Properties of crystals that contain cadmium: effective electron mass, effective hole mass, band gap and mean nearest-neighbour distance

In the following table, 10 crystals that contain cadmium are compared by their effective electron mass, effective hole mass, band gap and mean nearest-neighbour distance, as calculated with PBEsol in VASP 6.6.1.

| crystal | electron mass (mₑ) | hole mass (mₑ) | band gap (eV) | mean nearest-neighbour distance (Å) |
|---|---|---|---|---|
| ZnCd3Te3Se (R3m) | 0.05 | 0.1 | 0.362 | 2.679 |
| Cd5HgTe6 (Cm) | 0.03 | 0.1 | 0.369 | 2.812 |
| Cd6Te3SeS2 (Cm) | 0.07 | 0.2 | 0.434 | 2.622 |
| NaLaZn3CdP4 (Pm) | 0.31 | 0.3 | 0.514 | 2.523 |
| CaCdSn2P4 (I-4) | 0.11 | 0.3 | 0.758 | 2.553 |
| Mg2ZnCdS3O (Pm) | 0.21 | 0.6 | 1.221 | 2.178 |
| MgGa2In2CdO8 (Pm) | 0.20 | 1.9 | 1.222 | 2.009 |
| MgCd2S3 (P3m1) | 0.16 | 0.4 | 1.498 | 2.484 |
| ZnBeCdTe3 (Cc) | 0.12 | 0.2 | 1.541 | 2.528 |
| Zn5CdS6 (R3m) | 0.16 | 0.5 | 1.562 | 2.332 |

Among these crystals, Cd5HgTe6 shows the largest mean nearest-neighbour distance (2.812 Å), while MgGa2In2CdO8 shows the smallest (2.009 Å). As a rule, though with some exceptions, the effective hole mass is smaller for crystals whose mean nearest-neighbour distance is larger. The tendency does not hold for CaCdSn2P4 and ZnBeCdTe3: CaCdSn2P4 has the larger mean nearest-neighbour distance of the two, 2.553 Å against 2.528 Å, but its effective hole mass, 0.3 mₑ, is larger than that of ZnBeCdTe3, 0.2 mₑ. Measured band gaps are usually larger than those obtained with PBEsol. Whether every one of these crystals can actually be made is not settled by such calculations. Some are known only on paper.